# Shear modulus, Debye temperature and density of crystals that contain gold

This memo covers 11 crystals that contain gold. Their shear modulus, Debye temperature and density come from PBEsol calculations run in SIESTA and are given in the table that follows. Unlike the other columns, the mean atomic mass needs no calculation, since the formula alone determines it.

| crystal | structure | shear modulus (GPa) | mean atomic mass (u) | elastic Debye temperature (K) | density (g/cm³) |
|---|---|---|---|---|---|
| Au2O | Pn-3m | 3 | 136.65 | 67.56 | 13.05 |
| In2AuSn2 | I4mm | 8 | 132.81 | 107.65 | 9.14 |
| KAu3Se2 | P-3m1 | 11 | 131.32 | 130.72 | 8.41 |
| Mg2AlAuTe4 | I-42m | 13 | 97.87 | 169.66 | 5.08 |
| NbAu3Te3Se | R3m | 15 | 143.20 | 145.25 | 7.97 |
| MnAuSb | I-4m2 | 21 | 124.56 | 179.79 | 9.64 |
| NiAuSn8 | C222 | 26 | 120.53 | 203.11 | 8.38 |
| AuPt | P4/mmm | 41 | 196.03 | 189.25 | 20.29 |
| LuAuSn | half-Heusler | 47 | 163.55 | 234.89 | 11.54 |
| Nb3Au | Pm-3n | 76 | 118.92 | 333.61 | 11.34 |
| Nb6AuPt | Pm-3 | 86 | 118.69 | 354.85 | 11.47 |

Sorting by Debye temperature and by shear modulus gives broadly similar orders, since crystals with a higher Debye temperature tend to have a higher shear modulus. When Mg2AlAuTe4 and NbAu3Te3Se are compared, the tendency is reversed: Mg2AlAuTe4 has the higher Debye temperature, 169.66 K against 145.25 K, yet its shear modulus is lower, 13 GPa against 15 GPa. The shear modulus spans a range from 3 GPa for Au2O up to 86 GPa for Nb6AuPt.